# Exercise: comparing effective electron mass and band gap across crystals of four elements

For this exercise, 8 crystals of four elements were calculated with r2SCAN+rVV10 in the unnamed code, and the table gives their effective electron mass and band gap. The structures were not relaxed with the same method: that step was done earlier with r2SCAN. The mean atomic mass in the table is simply derived from the formula of each crystal.

| crystal | electron mass (mₑ) | mean atomic mass (u) | band gap (eV) |
|---|---|---|---|
| Zn2CdTe2S (Cm) | 0.123 | 88.4 | 1.1 |
| ScGa11Ge6O30 (P1) | 0.299 | 36.0 | 3.4 |
| Sc7Ga5Ge6O30 (P1) | 0.415 | 32.9 | 4.0 |
| Sc4Ga2Ge3O15 (Cc) | 0.464 | 32.4 | 4.3 |
| Na2CoSnO4 (C2/m) | 0.518 | 36.0 | 1.3 |
| Sr2NiTeO6 (C2/m) | 1.332 | 45.8 | 1.5 |
| Cr2GeO4F2 (Pnma) | 1.416 | 31.0 | 2.4 |
| KHf2FeO6 (Amm2) | 5.302 | 54.8 | 1.3 |

Looking down the effective electron mass column, the largest value belongs to KHf2FeO6 (5.302 mₑ) and the smallest to Zn2CdTe2S (0.123 mₑ). Knowing the effective electron mass of a crystal here tells us little about its mean atomic mass.